# Point defects in crystals that contain silicon: maximum atomic spin moment and gap between filled and empty levels

Below are maximum atomic spin moment and gap between filled and empty levels for 6 point defects in crystals that contain silicon. The values come from EV93 calculations run in VASP. These calculations used structures already relaxed with r2SCAN.

```
crystal     crystal structure                      defect  max. spin moment of an atom (μB)  gap between filled and empty levels (eV)
Si2N2O                 Cmc2_1   V-doped, cell of 40 atoms                               1.0                                      0.65
SiO2                 P4_2/mnm  Re-doped, cell of 48 atoms                               0.8                                      0.30
CdAg2SiS4              Pmn2_1  Sb-doped, cell of 32 atoms                               0.2                                      0.21
CdCuAgSiS4                I-4  Sb-doped, cell of 32 atoms                               0.3                                      0.00
Si                    diamond  Co-doped, cell of 32 atoms                               0.7                                      0.00
BaSi2                    Pnma   W-doped, cell of 24 atoms                               1.9                                      0.00
```

Sorting by maximum atomic spin moment does not bring out any clear order in gap between filled and empty levels.